### Table of defect formation energy and maximum shift of a host atom for point defects in crystals that contain indium

The table lists defect formation energy and maximum shift of a host atom for 16 point defects in crystals that contain indium. All values were calculated at the PBE level with VASP.

| crystal | crystal structure | defect | defect formation energy (eV) | max. shift of a host atom (Å) |
|---|---|---|---|---|
| Al3InN4 | P-43m | N vacancy, cell of 31 atoms | 4.01 | 0.417 |
| GaIn2Sb3 | P3m1 | Ga vacancy, cell of 23 atoms | 2.10 | 0.813 |
| La3Sc2InN6 | P3m1 | Cu interstitial, cell of 37 atoms | 2.20 | 0.724 |
| AlGa4InN6 | P3m1 | In-on-Ga antisite (site 2 of 4), cell of 36 atoms | 1.34 | 0.187 |
| In3SbP2 | C222 | In-on-P antisite (site 3 of 3), cell of 24 atoms | 1.46 | 0.288 |
| ScInSi2O7 | C2 | Li interstitial, cell of 34 atoms | 0.03 | 0.581 |
| ScGaInN3 | P3m1 | In-on-Ga antisite, cell of 24 atoms | 0.79 | 0.147 |
| AlGaInP3 | P3m1 | Ga vacancy (site 1 of 2), cell of 35 atoms | 4.27 | 0.088 |
| AlInO3 | C2/m | Al-on-In antisite, cell of 30 atoms | -3.04 | 0.246 |
| Al4In | I4/mmm | In interstitial, cell of 26 atoms | 1.94 | 1.117 |
| In4As3P | I-42m | As vacancy (site 2 of 2), cell of 31 atoms | 2.31 | 0.563 |
| Ga2In3Sb2As3 | R3m | In-on-Sb antisite (next to 3 Ga and 1 In), cell of 30 atoms | 1.45 | 0.044 |
| AlInAsP | Pm | In-on-As antisite (site 2 of 3), cell of 24 atoms | 2.68 | 0.231 |
| In2CuAgSe4 | I-4 | Cu-on-Ag antisite, cell of 32 atoms | -0.01 | 0.175 |
| AlGaIn2P4 | R3m | P-on-Ga antisite, cell of 32 atoms | 2.33 | 0.167 |
| ScAl2InN4 | R3m | N vacancy (next to 3 Al and 3 Sc), cell of 31 atoms | 3.97 | 0.074 |

Of all entries, the Ga vacancy in AlGaInP3 has the highest defect formation energy, at 4.27 eV, and the Al-on-In antisite in AlInO3 the lowest, at -3.04 eV. No clear dependence of defect formation energy on maximum shift of a host atom is apparent in these data.

The defect energies assume neutral defects and exchange of atoms with the pure elements.